**Results for sulfur-doped crystals: substitution energy and maximum gap near the Fermi level**

We report the substitution energy and maximum gap near the Fermi level of 10 sulfur-doped crystals. All values were computed with PBE in VASP 6.6.1.

| crystal | crystal structure | defect | substitution energy (eV) | max. gap near the Fermi level (eV) |
|---|---|---|---|---|
| Mg2Zn3O5 | R3m | S-doped, cell of 30 atoms | 2.2 | 1.1 |
| LiHF2 | R-3m | S-doped, cell of 32 atoms | 6.3 | 4.8 |
| MgZnSi2N4 | P2_1 | S-doped, cell of 32 atoms | 3.4 | 2.9 |
| MgZn2O3 | Pmm2 | S-doped, cell of 48 atoms | 2.6 | 1.3 |
| Rb3BrCl2 | P-6m2 | S-doped, cell of 24 atoms | 3.1 | 3.2 |
| YScAl4N6 | Cm | S-doped, cell of 36 atoms | 2.3 | 2.5 |
| YAl3N4 | P3m1 | S-doped, cell of 32 atoms | 2.2 | 2.1 |
| Bi2Sb4Te3Se6 | – | S-doped, sheet, cell of 30 atoms | 0.1 | 0.8 |
| Ge3N4 | P31c | S-doped, cell of 28 atoms | 2.9 | 1.1 |
| Al2Ga3InN6 | P3m1 | S-doped, cell of 36 atoms | 1.6 | 0.7 |

A higher substitution energy usually goes with a larger maximum gap near the Fermi level in this set. An exception appears for S-doped Ge3N4 and S-doped YAl3N4. Their substitution energies are 2.9 eV and 2.2 eV, so the substitution energy of S-doped Ge3N4 is higher. Their maximum gaps near the Fermi level are 1.1 eV and 2.1 eV, so the maximum gap near the Fermi level of S-doped Ge3N4 is smaller. S-doped LiHF2 has the largest maximum gap near the Fermi level in the table, at 4.8 eV. S-doped Al2Ga3InN6 has the smallest, at 0.7 eV. The pure elements serve as the source and sink of atoms for each defect energy. All defects are neutral.